Using FLEUR, LDA (VWN) calculations were carried out for 10 crystals that contain copper. The table holds their calculated Fermi velocity, maximum atomic spin moment and density of states near the Fermi level. Structure relaxation had been done earlier with PBE. Unlike the other columns, the mean atomic mass came from the formula rather than from the calculations.

| crystal | structure | mean Fermi velocity (×10⁵ m/s) | max. spin moment of an atom (μB) | mean atomic mass (u) | DOS within 0.2 eV of the Fermi level (states/eV per atom) |
|---|---|---|---|---|---|
| NiCuIr2 | P-6m2 | 2.12 | 0.000 | 127 | 1.69 |
| Mn2ZnCu | P4/mmm | 2.38 | 3.143 | 60 | 0.98 |
| CoCu2Pt | Cmmm | 2.50 | 1.788 | 95 | 1.24 |
| NiCuPt2 | P-6m2 | 2.65 | 0.794 | 128 | 1.40 |
| Fe2CoCu | P2/m | 2.68 | 2.467 | 59 | 0.96 |
| ZrCu | CsCl type | 2.97 | 0.000 | 77 | 1.40 |
| CoCu3 | P4/mmm | 2.99 | 1.406 | 62 | 0.89 |
| CoCu2Ag | Cmmm | 3.01 | 1.525 | 73 | 0.85 |
| Co2NiCu | P-6m2 | 3.01 | 1.670 | 60 | 0.98 |
| Al2CoCu | P4/mmm | 4.30 | 0.000 | 44 | 0.53 |

The highest density of states near the Fermi level in the table belonged to NiCuIr2 (1.69 states/eV per atom), the lowest to Al2CoCu (0.53 states/eV per atom). A higher mean atomic mass tended to go with a higher density of states near the Fermi level.

Against this, CoCu2Ag had a higher mean atomic mass than Mn2ZnCu (73 u and 60 u), while its density of states near the Fermi level was lower (0.85 states/eV per atom and 0.98 states/eV per atom). Averaged over the 6 crystals that contain cobalt, the density of states near the Fermi level was 0.91 states/eV per atom, against 1.37 states/eV per atom for the rest.